### Crystals of three elements: Fermi velocity and density of states near the Fermi level

Calculations with SCAN in VASP gave the Fermi velocity and density of states near the Fermi level shown here. The table contains 11 crystals of three elements. The crystal structures had been relaxed with PBE before these calculations. The mean atomic mass was taken from the formula, not from the calculations.

| crystal | mean Fermi velocity (×10⁵ m/s) | DOS within 0.2 eV of the Fermi level (states/eV per atom) | mean atomic mass (u) |
|---|---|---|---|
| Zr2CN (R-3m) | 8.49 | 0.2 | 52.12 |
| Al2CoPt (P4/mmm) | 7.51 | 0.3 | 76.99 |
| HfWC2 (P-6m2) | 7.34 | 0.3 | 96.59 |
| Al2CoNi (P4/mmm) | 6.53 | 0.4 | 42.90 |
| ZrWN2 (R-3m) | 6.10 | 0.5 | 75.77 |
| La2ZnPt (P4/mmm) | 4.57 | 0.7 | 134.57 |
| MgOsP2 (R3m) | 3.33 | 0.9 | 69.12 |
| MnFe2Pt (P3m1) | 3.07 | 0.9 | 90.43 |
| TaAgRu2 (Heusler) | 2.81 | 1.3 | 122.74 |
| ZrRuN2 (P-3m1) | 2.11 | 0.5 | 55.08 |
| TaCdSb2 (P3m1) | 1.70 | 0.9 | 134.22 |

As a rule, a higher density of states near the Fermi level comes with a lower Fermi velocity. The trend is clear but not strict. Against the trend, the Fermi velocity of MgOsP2 is higher than that of ZrRuN2, at 3.33 ×10⁵ m/s against 2.11 ×10⁵ m/s. This holds although the density of states near the Fermi level of MgOsP2 is higher, at 0.9 states/eV per atom against 0.5 states/eV per atom. Another exception is the pair of TaAgRu2 and TaCdSb2. TaAgRu2 has the higher density of states near the Fermi level, with 1.3 states/eV per atom against 0.9 states/eV per atom. Yet the Fermi velocity of TaAgRu2 is higher, with 2.81 ×10⁵ m/s against 1.70 ×10⁵ m/s. The mean density of states near the Fermi level is 0.4 states/eV per atom for the 3 crystals that contain zirconium. It is 0.7 states/eV per atom for the remaining crystals.